The minimum direct gap and effective hole mass given here for 11 crystals that contain cadmium came from PBEsol calculations run in VASP 6.6.1.

| crystal | structure | minimum direct gap (eV) | hole mass (mₑ) |
|---|---|---|---|
| Cd5Te2Se2S | Imm2 | 0.419 | 0.13 |
| Cd5HgS6 | P3m1 | 0.609 | 0.27 |
| Cd5S4O | I-4m2 | 0.649 | 0.24 |
| Cd2SeS | Pm | 0.674 | 0.23 |
| Zn3CdSe2S2 | Cmm2 | 1.213 | 0.27 |
| Mg2Zn2CdSe5 | I-4m2 | 1.359 | 0.35 |
| MgCdSe2 | I-42d | 1.488 | 0.34 |
| Al2CdTe4 | I-4 | 1.690 | 0.28 |
| Mg5Cd3S8 | P222 | 2.297 | 0.53 |
| Cd2SeSO6 | Pm | 3.305 | 1.25 |
| MgAl4CdO8 | F-43m | 3.565 | 1.07 |

At the two ends of the range of minimum direct gap stood MgAl4CdO8 with 3.565 eV and Cd5Te2Se2S with 0.419 eV. A larger minimum direct gap tended to go with a larger effective hole mass in this table. Not every pair followed it. Cd2SeS had a larger minimum direct gap than Cd5HgS6 (0.674 eV against 0.609 eV), but an effective hole mass of 0.23 mₑ, which was smaller than the 0.27 mₑ of Cd5HgS6.